For 10 point defects in crystals that contain manganese, the table reports defect formation energy and maximum gap near the Fermi level. All entries come from PBE calculations run in CP2K.

| crystal | crystal structure | defect | defect formation energy (eV) | max. gap near the Fermi level (eV) |
|---|---|---|---|---|
| Na4Li2MnCl8 | I4/mmm | Na-on-Li antisite, cell of 30 atoms | -0.12 | 2.669 |
| MgMnF4 | Cmmm | Mg-on-Mn antisite, cell of 24 atoms | -2.91 | 2.637 |
| MnF2 | P4_2/mnm | Li interstitial, cell of 25 atoms | 0.46 | 2.068 |
| MnGa2S4 | I-4 | Mn-on-Ga antisite (site 1 of 2), cell of 35 atoms | 0.89 | 1.002 |
| MnO | R-3m | Mn vacancy, cell of 27 atoms | -2.23 | 0.770 |
| SrMn2O4 | I4_1/a | O vacancy (site 2 of 2), cell of 27 atoms | 3.66 | 0.613 |
| K2MnPI | Ima2 | P-on-Mn antisite, cell of 30 atoms | 0.05 | 0.518 |
| Sc2MnSe4 | spinel | Sc vacancy, cell of 27 atoms | 6.26 | 0.354 |
| MnS | I-4m2 | C interstitial, +2% biaxial strain in the (001) plane, cell of 33 atoms | 4.11 | 0.327 |
| MnAs2O6 | P-31m | As vacancy, cell of 26 atoms | 5.40 | 0.216 |

At 2.669 eV, the maximum gap near the Fermi level of the Na-on-Li antisite in Na4Li2MnCl8 is the largest listed. The As vacancy in MnAs2O6 sits at the other end with 0.216 eV. In general, a larger maximum gap near the Fermi level goes with a lower defect formation energy in this table. The Li interstitial in MnF2 and the Mn vacancy in MnO run against this tendency: the Li interstitial in MnF2 has the larger maximum gap near the Fermi level of the two (2.068 eV against 0.770 eV), yet its defect formation energy is higher (0.46 eV against -2.23 eV). The 3 crystals that contain oxygen have a mean maximum gap near the Fermi level of 0.533 eV, the others one of 1.368 eV. Neutral defects only, with energies for atoms exchanged with the pure elements.